**Maximum gap near the Fermi level and change in volume per atom of bismuth-doped crystals that contain sulfur**

Listed here are 19 bismuth-doped crystals that contain sulfur together with their maximum gap near the Fermi level and change in volume per atom, each value having been calculated at the r2SCAN level in the unnamed plane-wave code.

```
crystal	crystal structure	defect	max. gap near the Fermi level (eV)	change in volume (%)
GeS2	Fdd2	Bi-doped, cell of 36 atoms	1.7	-3.4
Sb4Te4SeS	P1	Bi-doped, cell of 30 atoms	0.4	-0.9
SnPb5Te4S2	Pm	Bi-doped, cell of 24 atoms	0.5	-0.7
Cd4Te3S	Pmm2	Bi-doped, cell of 32 atoms	0.6	0.3
Pb3SeS2	I4/mmm	Bi-doped, cell of 30 atoms	0.4	1.1
Zn2CdHgSe2S2	Pm	Bi-doped, cell of 32 atoms	1.2	1.4
In2S3	R-3c	Bi-doped, cell of 40 atoms	1.0	1.5
CuAgHgSnS4	I-4	Bi-doped, cell of 32 atoms	0.3	1.5
Ag2SO3	P2_1/c	Bi-doped, cell of 48 atoms	2.1	1.5
Sc2S3	Fddd	Bi-doped, cell of 40 atoms	0.3	1.8
Y2CdS4	spinel	Bi-doped, cell of 28 atoms	1.7	2.0
MnS	I-4m2	Bi-doped, cell of 32 atoms	1.6	2.5
Ag3AsS4	Pmn2_1	Bi-doped, cell of 32 atoms	0.9	2.6
SiS2	I-42d	Bi-doped, cell of 48 atoms	1.8	3.0
HfSn3S8	R-3m	Bi-doped, cell of 48 atoms	0.4	3.0
AgCSN	Pnnm	Bi-doped, cell of 32 atoms	1.7	3.4
CdSbS2Br	C2/m	Bi-doped, cell of 30 atoms	1.6	3.5
KAuS	Cmcm	Bi-doped, cell of 24 atoms	1.3	4.1
Mg4ZnHgSe2S4	Cm	Bi-doped, cell of 24 atoms	0.5	4.2
```

Of all the entries, Bi-doped Mg4ZnHgSe2S4 shows the largest change in volume per atom (4.2 %) and Bi-doped GeS2 the smallest (−3.4 %). The values of the change in volume per atom and the maximum gap near the Fermi level vary independently of each other in this table, as far as can be seen. Averaged over the 3 crystals that contain tellurium, the change in volume per atom is −0.4 %. For the remaining crystals the average is 2.1 %.